I run PBEsol calculations in Quantum ESPRESSO for 12 crystals of space group Pm-3m, and the table shows the resulting elastic constant C12 and shear modulus.

```
crystal	C12 (GPa)	shear modulus (GPa)
Sb	17.41	23.9
Ca3GeO	27.45	53.3
Sc3CdC	77.92	50.3
Mg3ZnSeS3	43.42	50.4
Mg3ZnO4	106.86	110.4
Sc3AlN4	115.58	170.0
Mg3CuO4	110.97	106.7
Sr3SbN	20.47	41.2
Si	56.86	25.8
Cr3AlN	135.03	119.5
Ag3IO	72.46	3.1
Mg3CdO4	102.41	88.9
```

I see a tendency for the shear modulus to be higher in crystals whose elastic constant C12 is higher. Compare Ag3IO with Ca3GeO. The elastic constant C12 is 72.46 GPa for Ag3IO and 27.45 GPa for Ca3GeO. The shear modulus is 3.1 GPa and 53.3 GPa. So Ag3IO has the higher elastic constant C12 and yet the lower shear modulus. The crystals that contain nitrogen (3 of them) have a mean shear modulus of 110.2 GPa, the others one of 57.0 GPa.